### Films with (100) faces: density of states near the Fermi level and surface energy

This data set contains 10 films with (100) faces. For each, VASP with PBE provides the calculated density of states near the Fermi level and surface energy.

```
crystal       crystal structure    film  DOS within 0.2 eV of the Fermi level (states/eV per atom)  surface energy (J/m²)
CoIrRu2(100)             I4/mmm   3.7 Å                                                      2.030                  2.793
W5Mo2(100)                 Fmmm   7.9 Å                                                      0.952                  3.772
NiCu2(100)                 C2/m  11.4 Å                                                      0.942                  1.949
Nb2Mo3(100)                C2/m  13.1 Å                                                      0.756                  2.873
GaNi2As(100)             Pmn2_1   5.2 Å                                                      0.685                  1.241
MoSiGe(100)                Cmmm   4.6 Å                                                      0.658                  1.754
BaNi2P2(100)             I4/mmm   5.9 Å                                                      0.636                  0.856
Li3Mg2(100)                C2/m   7.2 Å                                                      0.586                  0.793
SnSb(100)                 I-4m2   6.1 Å                                                      0.508                  0.210
Cu2Sb(100)               P4/nmm  10.1 Å                                                      0.305                  0.752
```

At 3.772 J/m², the surface energy of W5Mo2(100) is the highest in the table. SnSb(100) sits at the other end with 0.210 J/m². The density of states near the Fermi level and the surface energy tend to rise together: a higher density of states near the Fermi level usually comes with a higher surface energy. The tendency does not hold for CoIrRu2(100) and W5Mo2(100). Although CoIrRu2(100) has a higher density of states near the Fermi level (2.030 states/eV per atom, against 0.952 states/eV per atom for W5Mo2(100)), its surface energy of 2.793 J/m² is lower than the 3.772 J/m² of W5Mo2(100). The density of states near the Fermi level hardly separates W5Mo2(100) (0.952 states/eV per atom) from NiCu2(100) (0.942 states/eV per atom), yet their surface energies differ clearly, at 3.772 J/m² and 1.949 J/m².